Computed values of Young's modulus, elastic constant C33 and mean nearest-neighbour distance: crystals of four elements

This table contains calculated Young's modulus, elastic constant C33 and mean nearest-neighbour distance for 10 crystals of four elements. Method: PBE+D3(BJ). Program: unnamed code.

| crystal | structure | Young's modulus (GPa) | C33 (GPa) | mean nearest-neighbour distance (Å) |
|---|---|---|---|---|
| NbWMo2S8 | P-6m2 | 100.57 | 65.90 | 2.4179 |
| ReMoSe2S2 | P3m1 | 94.49 | 65.73 | 2.4372 |
| LuBiS2O | P4/nmm | 79.48 | 96.35 | 2.4499 |
| Al4TeSe2S | P3m1 | 46.00 | 34.84 | 2.4716 |
| Ga4Te2SeS | P3m1 | 43.78 | 33.86 | 2.4945 |
| ZrPtSe2S2 | P-3m1 | 79.37 | 44.82 | 2.5325 |
| Mo4Te3Se3S2 | P3m1 | 97.38 | 67.45 | 2.5387 |
| BiSbSeS2 | R3m | 62.30 | 43.03 | 2.7900 |
| ScBiTe2Se | R3m | 64.33 | 64.67 | 2.8923 |
| BiAsTe2Se | R3m | 66.76 | 49.38 | 2.9204 |

Crystals with a higher elastic constant C33 tend to have a higher Young's modulus. An exception is LuBiS2O: its elastic constant C33 is higher than that of NbWMo2S8 (96.35 GPa against 65.90 GPa), but its Young's modulus is lower (79.48 GPa against 100.57 GPa). Of all entries, NbWMo2S8 has the highest Young's modulus, 100.57 GPa, and Ga4Te2SeS the lowest Young's modulus, 43.78 GPa.